### Density, volume per atom and formation energy across crystals that contain indium

Ran 11 crystals that contain indium in UPET 0.3.1 with PET-OMat-S. The table lists the resulting density, volume per atom and formation energy. Mean atomic mass here is a formula value, not an output of the runs.

```
crystal        structure  density (g/cm³)  volume per atom (Å³)  formation energy (eV/atom)  mean atomic mass (u)
GaIn5N6             P31m            6.590                15.283                     -0.0454                    61
YSc4AlInN7          Imm2            5.083                11.867                     -1.4089                    36
Sr3Sc3In2C2        P-4m2            4.354                24.840                     -0.1071                    65
In2Bi        cubic Laves            8.208                29.579                      0.1378                   146
In2Ni3S2            R-3m            6.791                16.411                     -0.4214                    67
Al2In3Sb5           Imm2            4.946                33.814                     -0.1182                   101
InAgB2C2           P-3m1            6.529                11.374                      0.3571                    45
Zr2GaInN4           Cmmm            7.176                12.235                     -0.6931                    53
In4AsP3             Amm2            4.781                27.226                     -0.2268                    78
Ga3InSbP3           Pmm2            4.632                24.138                     -0.2581                    67
Sc2AlIn2N5          C2/m            5.983                11.561                     -0.8387                    42
```

Largest value of volume per atom is for Al2In3Sb5 (33.814 Å³). Smallest is for InAgB2C2 (11.374 Å³). Crystals with a higher mean atomic mass mostly have a larger volume per atom too. Not without exceptions. One case that does not fit: InAgB2C2 against YSc4AlInN7. The mean atomic mass of InAgB2C2 is higher (45 u against 36 u). Its volume per atom is smaller (11.374 Å³ against 11.867 Å³). Split the table. The 4 crystals that contain nitrogen have a mean volume per atom of 12.736 Å³. The remaining ones have 23.912 Å³.